Computed electron affinity and band gap across films that contain arsenic

Here are 10 films that contain arsenic with their electron affinity and band gap, all calculated with PBEsol+D3(BJ) in SIESTA. The geometries are those relaxed with PBE, a separate step with another method.

| crystal | crystal structure | film | electron affinity (eV) | band gap (eV) |
|---|---|---|---|---|
| GaIn2SbAs2(010) | Imm2 | 19.6 Å | 4.23 | 0.267 |
| In5As2P3(11-20) | R3m | 8.6 Å | 3.89 | 1.139 |
| Al3Ga2Sb4As(11-20) | R3m | 4.3 Å | 3.58 | 1.427 |
| AlAs(110) | zinc blende | 4.1 Å | 3.63 | 1.965 |
| Al3GaAs3P(010) | Cm | 8.0 Å | 4.16 | 1.152 |
| MgSnAs2(110) | I-42d | 6.5 Å | 4.59 | 0.494 |
| AlInAs2(11-20) | R3m | 6.3 Å | 4.65 | 0.482 |
| B2SbAs(11-20) | P3m1 | 3.6 Å | 4.21 | 0.996 |
| Ga3Sb2As(010) | Imm2 | 6.4 Å | 4.56 | 0.206 |
| GaInAsP(11-20) | R3m | 6.2 Å | 4.55 | 0.541 |

Crystals with a larger electron affinity mostly have a smaller band gap, though not without exception. MgSnAs2(110) and GaIn2SbAs2(010) go against this: MgSnAs2(110) has the larger electron affinity (4.59 eV against 4.23 eV), yet its band gap is larger, 0.494 eV against 0.267 eV. I find the same kind of exception when I compare AlInAs2(11-20) with Ga3Sb2As(010). With 4.65 eV against 4.56 eV, AlInAs2(11-20) has the larger electron affinity, and still its band gap is larger: 0.482 eV, where Ga3Sb2As(010) gives 0.206 eV.